In this example, VASP 6.6.1 and LAK were used to calculate the formation energy and band gap for 9 crystals of space group Amm2, and the results are collected in the table below.

```
crystal        formation energy (eV/atom)  band gap (eV)
SnPbBiSbCl2O4                     -1.5582          2.663
KYZr2O6                           -3.4857          4.302
KYHf2O6                           -3.5953          4.681
W2Si3Ge                           -0.0833          0.000
KYTi2O6                           -3.3501          2.547
Ge4Sn3Pb                           0.0842          0.000
Y3Sc3FeSb2                        -0.4441          0.000
Ca2GaSb                           -0.6987          0.000
Si3Ge4Pb                           0.1831          0.000
```

One trend stands out: when the formation energy is higher, the band gap is in most cases smaller. Not every pair follows it. Compare SnPbBiSbCl2O4 and KYTi2O6: the formation energy of SnPbBiSbCl2O4 is -1.5582 eV/atom, that of KYTi2O6 is -3.3501 eV/atom, but for the band gap we find 2.663 eV for SnPbBiSbCl2O4 and 2.547 eV for KYTi2O6, so the band gap of SnPbBiSbCl2O4 is larger. On average, the formation energy is -3.4770 eV/atom for the 3 crystals that contain potassium and -0.4195 eV/atom for the remaining ones.